# Table of minimum direct gap, maximum zone-centre phonon frequency without LO shift and mean nearest-neighbour distance for crystals of space group Pmm2

For 9 crystals of space group Pmm2, the table gives minimum direct gap, maximum zone-centre phonon frequency without LO shift and mean nearest-neighbour distance as calculated with rVV10 in the unnamed code.

| crystal | minimum direct gap (eV) | max. phonon at Γ, no LO shift (cm⁻¹) | mean nearest-neighbour distance (Å) |
|---|---|---|---|
| GaB3As2N2 | 1.1 | 1378.33 | 1.644 |
| AlB3As2N2 | 1.0 | 1339.08 | 1.639 |
| Ga2B2AsN3 | 1.1 | 1042.99 | 1.728 |
| Sr2NbBiO6 | 2.1 | 727.19 | 2.112 |
| Al2B2AsN3 | 1.2 | 1104.72 | 1.698 |
| NbPb2BiO6 | 1.5 | 775.94 | 2.105 |
| Ca2NbBiO6 | 1.9 | 755.51 | 2.068 |
| Ba2NbBiO6 | 2.3 | 728.40 | 2.149 |
| AlGaB2N4 | 2.4 | 1289.56 | 1.547 |

The mean nearest-neighbour distance mostly falls as the maximum zone-centre phonon frequency without LO shift rises: a higher maximum zone-centre phonon frequency without LO shift tends to mean a smaller mean nearest-neighbour distance. One exception is GaB3As2N2. Its maximum zone-centre phonon frequency without LO shift is higher than that of AlGaB2N4, 1378.33 cm⁻¹ against 1289.56 cm⁻¹, but its mean nearest-neighbour distance is larger, 1.644 Å against 1.547 Å. In the series Ca2NbBiO6 755.51 cm⁻¹, Sr2NbBiO6 727.19 cm⁻¹, Ba2NbBiO6 728.40 cm⁻¹, one element moves down its group, but the maximum zone-centre phonon frequency without LO shift does not change in one direction throughout. For the 4 crystals that contain niobium, the mean maximum zone-centre phonon frequency without LO shift is 746.76 cm⁻¹. For the rest it is 1230.94 cm⁻¹. The maximum zone-centre phonon frequency without LO shift is highest for GaB3As2N2 and lowest for Sr2NbBiO6, at 1378.33 cm⁻¹ and 727.19 cm⁻¹. Such calculations leave open whether all of these crystals can be made. Several exist only on paper.